The following values of volume per atom and density of states near the Fermi level were obtained by calculation for 10 crystals that contain nitrogen. All calculations used HISS as implemented in the unnamed code.

| crystal | structure | volume per atom (Å³) | DOS within 0.2 eV of the Fermi level (states/eV per atom) |
|---|---|---|---|
| MnN | zinc blende | 9.744 | 0.17 |
| TaNbCN | R3m | 10.777 | 0.20 |
| Hf2NbN | Cmmm | 16.308 | 0.34 |
| Ti2VMoN2 | Imm2 | 11.524 | 0.35 |
| TiTa2N | P4/nmm | 14.036 | 0.36 |
| TiMo2N | P4/nmm | 12.476 | 0.36 |
| Y3N2 | R-3m | 18.312 | 0.49 |
| TiV2N | P4/nmm | 11.322 | 0.50 |
| Mg2Sc6N | Fm-3m | 21.202 | 0.58 |
| CoN | zinc blende | 9.116 | 0.61 |

The values of the volume per atom and of the density of states near the Fermi level appear unrelated in this table. Among these crystals the density of states near the Fermi level is highest for CoN (0.61 states/eV per atom) and lowest for MnN (0.17 states/eV per atom).